# Computed density and volume per atom of crystals of space group P3m1 that contain tin

Below are 10 crystals of space group P3m1 that contain tin. Their density and volume per atom come from LDA calculations carried out in CP2K 2026.2. Unlike the other columns, the mean atomic mass comes directly from the formula, not from the calculations.

| crystal | mean atomic mass (u) | density (g/cm³) | volume per atom (Å³) |
|---|---|---|---|
| ZrSnSe4 | 87.64 | 5.902 | 24.656 |
| Ge11Sn5 | 87.03 | 5.735 | 25.199 |
| Ge2SnTe3 | 107.80 | 6.471 | 27.663 |
| SiGe3Sn4 | 90.10 | 5.559 | 26.913 |
| Ge11Sn | 76.47 | 5.578 | 22.763 |
| Ge2SnC3 | 50.00 | 6.539 | 12.697 |
| Sn2TeSe2S | 92.50 | 6.105 | 25.159 |
| Ge2SnSe3 | 83.48 | 6.067 | 22.848 |
| GeSn | 95.67 | 5.820 | 27.298 |
| Ge2SnS3 | 60.02 | 4.909 | 20.305 |

- The volume per atom and the mean atomic mass tend to rise together: a larger volume per atom usually means a higher mean atomic mass.
- For Ge11Sn5 and ZrSnSe4, the volume per atom is 25.199 Å³ and 24.656 Å³, and the mean atomic mass is 87.03 u and 87.64 u. Here the crystal with the larger volume per atom has the lower mean atomic mass, against the tendency.
- One element descends its group in the series Ge2SnS3 20.305 Å³, Ge2SnSe3 22.848 Å³, Ge2SnTe3 27.663 Å³, and the volume per atom becomes larger at each step.
- The volume per atom ranges from 12.697 Å³ for Ge2SnC3 to 27.663 Å³ for Ge2SnTe3.